## Results for the volume per atom, density and formation energy of crystals of four elements

We calculated the volume per atom, density and formation energy of 12 crystals of four elements with r2SCAN, using VASP, and collected the results in the table below.

```
crystal     structure  volume per atom (Å³)  density (g/cm³)  formation energy (eV/atom)
Ti2TaIrO8        Pmmm                10.942              7.5                       -2.67
Ta8NbWC10        P2/m                11.078             13.8                       -0.63
HfNb2NiSi4         Pm                15.059              7.4                       -0.50
HfTiW2O8           P1                10.520              9.5                       -2.67
MgHgPb2As4        I-4                29.661              6.6                       -0.10
ZrW3Si4Ge          Cm                14.984             10.2                       -0.06
Rb2LiVS4         Fddd                28.156              2.6                       -1.40
TiTaVC3          Imm2                10.136              8.6                       -0.80
Ti2Ta5SiC6        R3m                11.765             11.1                       -0.74
Al2InSb2As       Imm2                28.955              4.7                       -0.34
LuY3Al2O9        P31m                12.627              5.6                       -3.58
Sr6BiSbN2       Fm-3m                28.320              5.2                       -1.11
```

Of the crystals listed, MgHgPb2As4 had the largest volume per atom (29.661 Å³) and TiTaVC3 the smallest (10.136 Å³). Crystals with a higher density mostly showed a smaller volume per atom. The tendency did not hold for Ta8NbWC10 compared with TiTaVC3: with a higher density (13.8 g/cm³ against 8.6 g/cm³), Ta8NbWC10 had a larger volume per atom, 11.078 Å³ against 10.136 Å³. Density is the mean atomic mass divided by the volume per atom. For Ta8NbWC10, the mean atomic mass of 92 u, against 53 u for TiTaVC3, was large enough to make it the denser crystal even though its volume per atom was larger. The trend was likewise not followed by MgHgPb2As4 relative to Rb2LiVS4. The density was 6.6 g/cm³ for MgHgPb2As4 and 2.6 g/cm³ for Rb2LiVS4, while the volume per atom was 29.661 Å³ for MgHgPb2As4 and 28.156 Å³ for Rb2LiVS4, so a higher density was paired with a volume per atom that was larger. The comparison of MgHgPb2As4 and Rb2LiVS4 showed that the larger volume per atom of MgHgPb2As4 was outweighed by its heavier atoms. Its mean atomic mass was 117 u, against 45 u, and since density is mean atomic mass divided by volume per atom, MgHgPb2As4 was the denser of the two. For the 4 crystals that contain titanium, the mean volume per atom came to 10.841 Å³. For the remaining crystals it came to 21.105 Å³.